Calculations with PBEsol in VASP were carried out for 6 crystals of space group P3. The resulting lattice parameter a and refractive index are summarized in the table.

| crystal | a (Å) | long-wavelength refractive index |
|---|---|---|
| Na3S2O | 7.2732 | 1.9 |
| Na6SO5 | 6.4974 | 1.7 |
| K3NaTeSeO6 | 6.0510 | 1.7 |
| KNaTeO3 | 6.0266 | 1.8 |
| HfTi2GeO8 | 5.9138 | 1.7 |
| CsRbNa2Be2F8 | 5.4700 | 1.4 |

A broad positive relation between lattice parameter a and refractive index is seen: the crystals with a larger lattice parameter a mostly show a higher refractive index. The tendency does not hold for Na6SO5 and KNaTeO3. With a lattice parameter a of 6.4974 Å, Na6SO5 exceeds KNaTeO3 (6.0266 Å), but its refractive index, 1.7, is lower than that of KNaTeO3, 1.8. The highest refractive index in the table is found for Na3S2O (1.9), and the lowest refractive index for CsRbNa2Be2F8 (1.4).

These calculations leave open whether every crystal listed can actually be prepared. Some of them exist only on paper.